The minimum optical phonon frequency and volume per atom of crystals that contain arsenic compared

Here we look at 10 crystals that contain arsenic. Their minimum optical phonon frequency and volume per atom, given in the table, come from calculations with PBE+D4 carried out in CP2K. Unlike the other columns, the mean atomic mass needs no calculation of this kind, since it follows from the formula.

| crystal | structure | mean atomic mass (u) | min. optical phonon at Γ (cm⁻¹) | volume per atom (Å³) |
|---|---|---|---|---|
| In2SbAs | P3m1 | 106.6 | 30 | 32.0 |
| InBAsN | P-6m2 | 53.6 | -100 | 17.9 |
| AlIn2AsP2 | P3m1 | 65.6 | 43 | 24.7 |
| In5As4P | R3m | 90.5 | 28 | 28.2 |
| In3SbAsP | Cm | 95.4 | 41 | 29.7 |
| AlGa2As2N | Imm2 | 55.0 | 21 | 18.2 |
| GaBAsN | P3m1 | 42.4 | 141 | 12.8 |
| Li2AuAs | Heusler | 71.4 | 92 | 14.6 |
| HgAs2O6 | P-31m | 49.6 | 100 | 11.9 |
| In2SbAs | P-4m2 | 106.6 | 39 | 32.0 |

The 6 crystals that contain indium have a mean volume per atom of 27.4 Å³, while the others average 14.4 Å³. As a rule, though not without exceptions, a larger volume per atom goes together with a higher mean atomic mass in this table. One exception is AlGa2As2N compared with Li2AuAs. Its volume per atom of 18.2 Å³ exceeds the 14.6 Å³ of Li2AuAs, while its mean atomic mass of 55.0 u is lower than the 71.4 u of Li2AuAs. Before reading the table further, recall the convention used for phonon frequencies. A negative value stands for an imaginary frequency, so any crystal showing one cannot be stable in the structure that was computed.